Table of density and mean nearest-neighbour distance for crystals of four elements

Calculated data: density and mean nearest-neighbour distance of 12 crystals of four elements. Method: rev-vdW-DF2. Program: CP2K. Mean atomic mass comes from the formula alone, not from the calculations.

\begin{tabular}{lrrr}
\hline
crystal & density (g/cm³) & mean nearest-neighbour distance (Å) & mean atomic mass (u) \\
\hline
Hg3TeSeS (Imm2) & 7.458 & 2.691 & 140.07 \\
WMoP2I2 (P-6m2) & 7.603 & 2.654 & 99.26 \\
TaW3Se2S6 (Imm2) & 7.847 & 2.448 & 90.23 \\
Al2In2AsN3 (P3m1) & 5.114 & 2.104 & 50.07 \\
SiGe4SnN8 (C2/m) & 6.118 & 1.954 & 39.24 \\
NaZn2AlTe4 (I-42m) & 4.480 & 2.702 & 86.39 \\
GeBi2Te3Se (R3m) & 7.172 & 3.015 & 136.05 \\
InAgAu2Sn4 (P2/m) & 8.818 & 2.868 & 136.43 \\
LiAuH2S2 (Pm) & 4.609 & 1.725 & 45.01 \\
GaIn2SbAs4 (I-4) & 5.009 & 2.612 & 90.10 \\
Ge2BiSbS5 (R3m) & 4.895 & 2.669 & 70.70 \\
AlInSbP (P3m1) & 4.375 & 2.584 & 73.63 \\
\hline
\end{tabular}

A larger mean nearest-neighbour distance mostly goes with a higher mean atomic mass in this table. An example that breaks the trend is Ge2BiSbS5, whose mean nearest-neighbour distance of 2.669 Å is larger than the 2.448 Å of TaW3Se2S6, but whose mean atomic mass of 70.70 u is lower than the 90.23 u of TaW3Se2S6. The mean nearest-neighbour distance is almost equal for Hg3TeSeS (2.691 Å) and WMoP2I2 (2.654 Å). The mean atomic mass is not: 140.07 u against 99.26 u. The mean nearest-neighbour distance of GeBi2Te3Se is 3.015 Å, the largest here. The mean nearest-neighbour distance of LiAuH2S2 is 1.725 Å, the smallest here.